Density of states near the Fermi level and Fermi velocity of crystals of two elements

The table lists the density of states near the Fermi level and Fermi velocity of 12 crystals of two elements, calculated with SCAN in GPAW 26.7.0. The structures were not relaxed with the method used here but were obtained earlier with PBE. Unlike the calculated properties, the mean atomic mass requires nothing beyond the formula.

\begin{tabular}{lrrr}
\hline
crystal & DOS within 0.2 eV of the Fermi level (states/eV per atom) & mean Fermi velocity (×10⁵ m/s) & mean atomic mass (u) \\
\hline
MgPb3 (P-6m2) & 0.5 & 10.97 & 161.5 \\
AgAu (R-3m) & 0.3 & 13.65 & 152.4 \\
FePt (P4/mmm) & 0.6 & 5.59 & 125.5 \\
GeTe (WC type) & 0.4 & 7.68 & 100.1 \\
ScSb (rock salt) & 0.1 & 6.75 & 83.4 \\
FePd (CsCl type) & 1.0 & 3.60 & 81.1 \\
FePd (P4/mmm) & 0.6 & 5.40 & 81.1 \\
NbCu (R-3m) & 0.8 & 5.62 & 78.2 \\
FeNi (P4/mmm) & 0.6 & 5.40 & 57.3 \\
TiCo (CsCl type) & 0.5 & 4.51 & 53.4 \\
Al2Ga (CdI2 type) & 0.4 & 14.98 & 41.2 \\
Al3Cu (P4/mmm) & 0.3 & 11.32 & 36.1 \\
\hline
\end{tabular}

As a rule, a higher density of states near the Fermi level goes with a lower Fermi velocity, though not in every case. Compare NbCu (density of states near the Fermi level 0.8 states/eV per atom, Fermi velocity 5.62 ×10⁵ m/s) with TiCo (density of states near the Fermi level 0.5 states/eV per atom, Fermi velocity 4.51 ×10⁵ m/s). The density of states near the Fermi level is higher for NbCu, but the Fermi velocity is higher, contrary to the tendency. Of the crystals in the table, 4 contain iron. Their mean Fermi velocity is 5.00 ×10⁵ m/s, against 9.44 ×10⁵ m/s for the remaining crystals.